The table lists Debye temperature, Fermi velocity and bulk modulus for 9 crystals that contain iridium. All values are calculated with PBEsol in Quantum ESPRESSO.

```json
[
  {"crystal": "IrSn2", "structure": "fluorite", "elastic Debye temperature (K)": 220.00, "mean Fermi velocity (×10⁵ m/s)": 7.65, "bulk modulus (GPa)": 130.0},
  {"crystal": "IrW", "structure": "Pmma", "elastic Debye temperature (K)": 420.33, "mean Fermi velocity (×10⁵ m/s)": 5.88, "bulk modulus (GPa)": 366.4},
  {"crystal": "Al2Ir", "structure": "P4/mmm", "elastic Debye temperature (K)": 399.85, "mean Fermi velocity (×10⁵ m/s)": 8.42, "bulk modulus (GPa)": 154.4},
  {"crystal": "NbRhIr2", "structure": "P4/mmm", "elastic Debye temperature (K)": 472.50, "mean Fermi velocity (×10⁵ m/s)": 6.12, "bulk modulus (GPa)": 325.6},
  {"crystal": "Al2RhIr", "structure": "P4/mmm", "elastic Debye temperature (K)": 432.64, "mean Fermi velocity (×10⁵ m/s)": 4.53, "bulk modulus (GPa)": 229.4},
  {"crystal": "IrRu2", "structure": "CdI2 type", "elastic Debye temperature (K)": 530.24, "mean Fermi velocity (×10⁵ m/s)": 6.05, "bulk modulus (GPa)": 360.3},
  {"crystal": "CuIr", "structure": "WC type", "elastic Debye temperature (K)": 345.52, "mean Fermi velocity (×10⁵ m/s)": 3.00, "bulk modulus (GPa)": 268.6},
  {"crystal": "LiIn2Ir", "structure": "Heusler", "elastic Debye temperature (K)": 264.57, "mean Fermi velocity (×10⁵ m/s)": 9.05, "bulk modulus (GPa)": 118.6},
  {"crystal": "AlCuIr", "structure": "half-Heusler", "elastic Debye temperature (K)": 124.58, "mean Fermi velocity (×10⁵ m/s)": 4.96, "bulk modulus (GPa)": 173.3}
]
```

Mostly, a crystal with a higher Debye temperature also has a higher bulk modulus. For NbRhIr2 the Debye temperature is higher than for IrW (472.50 K, 420.33 K), but the bulk modulus is lower (325.6 GPa, 366.4 GPa).